For 6 point defects in crystals that contain aluminium, we calculated the maximum gap near the Fermi level and maximum atomic spin moment with r2SCAN+D3(BJ) as implemented in the unnamed code. Before these calculations, the structures were relaxed with PBEsol, which is a different method.

```
crystal  crystal structure                                                                     defect  max. gap near the Fermi level (eV)  max. spin moment of an atom (μB)
Ga3AlN4                 Cm                                 Ga vacancy (site 2 of 3), cell of 31 atoms                                0.92                               0.6
ScAlN2                Pmmm      Sc vacancy, +1.6% biaxial strain in the (100) plane, cell of 63 atoms                                1.45                               0.2
AlN               wurtzite  Al interstitial, +1% biaxial strain in the (0001) plane, cell of 37 atoms                                2.05                               0.0
Al3GaO6                 Cm                                  close pair of N dopants, cell of 30 atoms                                2.63                               0.7
ScAl3O6                 Cm                                 Al vacancy (site 2 of 3), cell of 29 atoms                                4.20                               0.6
Sc3AlO6                 R3                                           F interstitial, cell of 41 atoms                                4.61                               0.2
```

No consistent trend connects the maximum atomic spin moment with the maximum gap near the Fermi level in this table.